Here we look at 16 crystals of two elements. Their density, shear modulus and bulk modulus, as listed below, are results of calculations with PET-MAD-S 1.6, performed in UPET.

| crystal | structure | density (g/cm³) | shear modulus (GPa) | bulk modulus (GPa) |
|---|---|---|---|---|
| Al3In | I4/mmm | 4.45 | 13.44 | 76.14 |
| CdO | zinc blende | 6.57 | 13.50 | 108.06 |
| Ag3Sb | Cu3Au type | 9.59 | 21.83 | 99.86 |
| Pd3Mo | I4/mmm | 11.62 | 77.35 | 188.12 |
| ZrAg | P4/mmm | 8.33 | 24.75 | 104.82 |
| SiGe11 | P3m1 | 5.04 | 40.48 | 63.08 |
| NbW4 | C2/m | 16.83 | 107.37 | 208.58 |
| NbMo | Imma | 9.26 | 59.41 | 151.08 |
| HfC | NiAs type | 11.95 | 115.39 | 196.77 |
| Al7Mo | Pm-3 | 3.77 | 63.27 | 113.86 |
| Sn3Sb5 | P4mm | 6.55 | 17.60 | 36.46 |
| FeSi | P2_13 | 6.51 | 133.92 | 215.93 |
| CdTe | P3_121 | 6.35 | 16.61 | 43.17 |
| TaW6 | C2/m | 18.81 | 116.56 | 219.89 |
| AlCd | R-3m | 6.11 | 21.41 | 73.77 |
| Ti3W5 | Im-3m | 13.81 | 60.41 | 207.52 |

Among these crystals, the density is highest for TaW6 and lowest for Al7Mo, with values of 18.81 g/cm³ and 3.77 g/cm³ respectively. There is a general tendency for the bulk modulus to be higher where the density is higher. The trend does not hold for Sn3Sb5 and Al7Mo. Although the density of Sn3Sb5 is higher (6.55 g/cm³ compared with 3.77 g/cm³), its bulk modulus of 36.46 GPa is lower than the 113.86 GPa of Al7Mo. The same kind of deviation appears for Ag3Sb and FeSi. The density is higher for Ag3Sb (9.59 g/cm³) than for FeSi (6.51 g/cm³), and yet Ag3Sb has the lower bulk modulus, 99.86 GPa compared with 215.93 GPa. Averaged over the 3 crystals that contain tungsten, the density comes to 16.48 g/cm³, compared with 7.39 g/cm³ for the others. A similar density does not imply a similar bulk modulus, as CdO (6.57 g/cm³, 108.06 GPa) and FeSi (6.51 g/cm³, 215.93 GPa) show.